# Calculated electron mean free path at 300 K, elastic constant C11 and product of resistivity and mean free path of crystals with the Heusler structure

Below are 15 crystals with the Heusler structure. For each one, unnamed-code calculations at the PBEsol level give the electron mean free path at 300 K, elastic constant C11 and product of resistivity and mean free path shown.

<table>
<tr><th>crystal</th><th>electron mean free path at 300 K (nm)</th><th>C11 (GPa)</th><th>resistivity × mean free path (×10⁻¹⁶ Ω m²)</th></tr>
<tr><td>AlGaCo2</td><td>40</td><td>272</td><td>15.206</td></tr>
<tr><td>Al2RhRu</td><td>40</td><td>392</td><td>10.851</td></tr>
<tr><td>Al2CoRu</td><td>21</td><td>341</td><td>9.777</td></tr>
<tr><td>Al2NiCu</td><td>21</td><td>192</td><td>9.743</td></tr>
<tr><td>TaW2Mo</td><td>19</td><td>470</td><td>8.486</td></tr>
<tr><td>TaNbMo2</td><td>16</td><td>411</td><td>6.520</td></tr>
<tr><td>Al2NiPt</td><td>13</td><td>206</td><td>7.892</td></tr>
<tr><td>PtWGe2</td><td>12</td><td>353</td><td>15.161</td></tr>
<tr><td>ZrAlCu2</td><td>7</td><td>188</td><td>12.114</td></tr>
<tr><td>TaNb2W</td><td>6</td><td>322</td><td>4.838</td></tr>
<tr><td>Ti2CuMo</td><td>6</td><td>240</td><td>9.014</td></tr>
<tr><td>TiNbMo2</td><td>5</td><td>308</td><td>5.172</td></tr>
<tr><td>TiTaW2</td><td>5</td><td>321</td><td>4.668</td></tr>
<tr><td>Ta2IrW</td><td>4</td><td>415</td><td>9.161</td></tr>
<tr><td>Li2TiAl</td><td>3</td><td>95</td><td>14.438</td></tr>
</table>

This set of crystals shows no clear link between product of resistivity and mean free path and elastic constant C11. Compare Ti2CuMo with Ta2IrW. Their products of resistivity and mean free path almost match, at 9.014 ×10⁻¹⁶ Ω m² and 9.161 ×10⁻¹⁶ Ω m², while their elastic constants C11 differ clearly, at 240 GPa and 415 GPa.